Maximum atomic spin moment and maximum gap near the Fermi level in point defects in crystals that contain oxygen, calculated values

For 7 point defects in crystals that contain oxygen, the table gives the maximum atomic spin moment and maximum gap near the Fermi level as calculated with B3LYP using VASP. Structural relaxation preceded these calculations and used r2SCAN.

\begin{tabular}{lrrrr}
\hline
crystal & crystal structure & defect & max. spin moment of an atom (μB) & max. gap near the Fermi level (eV) \\
\hline
TiVO3 & R3c & Mn-doped, cell of 40 atoms & 4.4 & 1.3 \\
Ag2O3 & Fdd2 & Pd-doped, cell of 30 atoms & 0.6 & 1.8 \\
AlFeBi2O6 & R3 & Pb-doped, cell of 40 atoms & 4.1 & 2.6 \\
BiFeO3 & R3c & Mn-doped, cell of 30 atoms & 4.0 & 2.6 \\
Li2CrO4 & Cmcm & 25\% V & 0.3 & 2.8 \\
NbInO4 & P2/c & Ti-doped, cell of 24 atoms & 0.2 & 4.0 \\
Mg3ZnO4 & Cmmm & Zn vacancy, cell of 31 atoms & 0.2 & 4.8 \\
\hline
\end{tabular}

As a rule, the maximum atomic spin moment is smaller where the maximum gap near the Fermi level is larger, with some exceptions. One exception is Pb-doped AlFeBi2O6. It has a larger maximum gap near the Fermi level than Pd-doped Ag2O3, 2.6 eV against 1.8 eV, but a larger maximum atomic spin moment, 4.1 μB against 0.6 μB. The Zn vacancy in Mg3ZnO4 has the largest maximum gap near the Fermi level in the table (4.8 eV). The smallest belongs to Mn-doped TiVO3 (1.3 eV).